# Results on minimum optical phonon frequency, elastic constant C13 and bulk modulus for crystals of three elements

Calculations with SevenNet at the SevenNet-l3i5 level have now been completed for 15 crystals of three elements, and the table gives their minimum optical phonon frequency, elastic constant C13 and bulk modulus. Only the mean atomic mass does not come from the calculations, since it follows directly from the formula.

```
crystal              min. optical phonon at Γ (cm⁻¹)  C13 (GPa)  bulk modulus (GPa)  mean atomic mass (u)
TiMoN (P3m1)                                   167.4     213.36                 276                    53
NbWC (P3m1)                                    123.9     182.58                 211                    96
Ta2BP (R-3m)                                   114.5     173.68                 193                   101
TaCo2Cu (P4/mmm)                               110.1     203.54                 216                    91
Mn3Co3Sn2 (P4mm)                                94.4      11.62                  36                    72
Ni3CuSn2 (P6/mmm)                               80.7      80.90                 120                    80
Ge4SeS7 (R3m)                                   59.7      23.52                  45                    49
MgHgS2 (P-4m2)                                  55.2      39.88                  46                    72
Al5Sb3As2 (I-4m2)                               48.9      46.83                  56                    65
Zn5Te4Se (I-4m2)                                42.0      40.22                  48                    92
Mn3Co2Ni (P4/mmm)                               38.7      48.95                  79                    57
LuTeF (R-3m)                                    29.2      27.86                  57                   107
Zr5AgSn3 (P6_3/mcm)                             24.9      67.93                 107                   102
Ir8Si7Ge (R3)                                   22.0     208.05                 241                   113
CdSn2S3 (P-3m1)                                −26.5      51.09                  62                    74
```

The highest elastic constant C13 in the table belongs to TiMoN, at 213.36 GPa, and the lowest to Mn3Co3Sn2, at 11.62 GPa. With some exceptions, the crystals whose elastic constant C13 is higher also show a higher bulk modulus. For Zn5Te4Se and LuTeF, things go the other way: Zn5Te4Se leads in elastic constant C13 with 40.22 GPa against 27.86 GPa, but its bulk modulus is lower, at 48 GPa compared with 57 GPa. For the rest of the table the mean elastic constant C13 is 108.79 GPa, whereas the 3 crystals that contain sulfur average 38.16 GPa. For the phonon frequencies listed here, any negative value denotes an imaginary frequency. Such a value means the structure, as set up, is not stable.